This page collects calculated band gap and effective electron mass for 8 crystals of space group R32. The calculations used PBE as implemented in VASP. The crystal structures were relaxed beforehand with PBEsol. The mean atomic mass is not a calculated result. It follows from the formula. Measured band gaps are usually larger than those from PBE.

| crystal | band gap (eV) | mean atomic mass (u) | electron mass (mₑ) |
|---|---|---|---|
| RbLiTa2O6 | 2.40 | 55.03 | 0.469 |
| ScInO3 | 2.96 | 41.55 | 0.357 |
| BaZrAl2O6 | 3.11 | 37.85 | 1.051 |
| ZnCdC2O6 | 3.27 | 29.78 | 0.711 |
| Al3InO6 | 3.76 | 29.18 | 0.355 |
| ScGaO3 | 3.97 | 32.54 | 0.461 |
| ScAlO3 | 4.45 | 23.99 | 1.826 |
| LaYAl2O6 | 4.58 | 37.78 | 1.284 |

LaYAl2O6 has the largest band gap, at 4.58 eV. RbLiTa2O6 has the smallest, at 2.40 eV. There is a general tendency for the band gap to be smaller in crystals where the mean atomic mass is higher. An exception appears with LaYAl2O6, whose mean atomic mass of 37.78 u exceeds that of Al3InO6 (29.18 u). Its band gap, 4.58 eV, is nevertheless larger than that of Al3InO6, 3.76 eV. Replacing the element by the next one down its group lowers the band gap every time: ScAlO3 4.45 eV, ScGaO3 3.97 eV, ScInO3 2.96 eV.